For this table we took 17 point defects in crystals that contain indium and ran PBE calculations in VASP 6.6.1 to get their defect formation energy and maximum gap near the Fermi level.

<table>
<tr><th>crystal</th><th>crystal structure</th><th>defect</th><th>defect formation energy (eV)</th><th>max. gap near the Fermi level (eV)</th></tr>
<tr><td>AlGa2In3P6</td><td>P3m1</td><td>Al-on-In antisite (site 3 of 3), cell of 36 atoms</td><td>-0.92</td><td>0.797</td></tr>
<tr><td>In2SeS</td><td>–</td><td>Se vacancy, sheet, cell of 35 atoms</td><td>2.01</td><td>0.914</td></tr>
<tr><td>AlGaIn2N4</td><td>I-42m</td><td>N vacancy, cell of 31 atoms</td><td>2.30</td><td>1.277</td></tr>
<tr><td>AlGaIn2Sb4</td><td>Pmm2</td><td>Sb vacancy (next to 2 Al and 2 In), cell of 31 atoms</td><td>2.58</td><td>0.225</td></tr>
<tr><td>Sc2Al2InN5</td><td>Cm</td><td>In-on-Al antisite (6-fold site), cell of 30 atoms</td><td>3.27</td><td>1.807</td></tr>
<tr><td>Ga5InN6</td><td>P3m1</td><td>N vacancy (site 5 of 6), cell of 35 atoms</td><td>3.35</td><td>0.793</td></tr>
<tr><td>Al5Ga2InN8</td><td>P-42m</td><td>In-on-Al antisite (site 2 of 2), cell of 32 atoms</td><td>3.69</td><td>2.185</td></tr>
<tr><td>ScInN2</td><td>P3m1</td><td>N vacancy (site 4 of 6), cell of 35 atoms</td><td>3.80</td><td>0.506</td></tr>
<tr><td>GaInAg2S4</td><td>I-4</td><td>In vacancy, cell of 31 atoms</td><td>4.00</td><td>0.804</td></tr>
<tr><td>Al2InN3</td><td>Cm</td><td>N vacancy (site 5 of 6), cell of 35 atoms</td><td>4.14</td><td>2.168</td></tr>
<tr><td>Sc2AlInN4</td><td>Pmmm</td><td>In-on-Sc antisite, cell of 32 atoms</td><td>4.56</td><td>1.199</td></tr>
<tr><td>LiInSnO4</td><td>Pmc2_1</td><td>Li vacancy, cell of 27 atoms</td><td>4.69</td><td>1.644</td></tr>
<tr><td>AlGa3InN5</td><td>Cm</td><td>Al interstitial, cell of 31 atoms</td><td>5.00</td><td>0.808</td></tr>
<tr><td>Al2GaInN4</td><td>P-42m</td><td>In vacancy, cell of 31 atoms</td><td>5.38</td><td>0.998</td></tr>
<tr><td>AlIn3N4</td><td>Pm</td><td>In vacancy (site 2 of 3), cell of 31 atoms</td><td>5.86</td><td>0.211</td></tr>
<tr><td>Ga3InO6</td><td>Cm</td><td>Ga vacancy (site 1 of 3), cell of 29 atoms</td><td>8.61</td><td>0.846</td></tr>
<tr><td>VInSi2O8</td><td>I-4m2</td><td>Si vacancy (site 1 of 2), cell of 35 atoms</td><td>10.84</td><td>0.686</td></tr>
</table>

The maximum gaps near the Fermi level and defect formation energies in the table did not line up in any clear way. The maximum gap near the Fermi level alone did not settle the defect formation energy. The Al-on-In antisite in AlGa2In3P6 at 0.797 eV and the Al interstitial in AlGa3InN5 at 0.808 eV were close in maximum gap near the Fermi level, yet their defect formation energies were -0.92 eV and 5.00 eV. Of all the crystals, the In-on-Al antisite in Al5Ga2InN8 had the largest maximum gap near the Fermi level, 2.185 eV, and the In vacancy in AlIn3N4 had the smallest maximum gap near the Fermi level, 0.211 eV. The defects were neutral, and their energies were for atoms exchanged with the pure elements.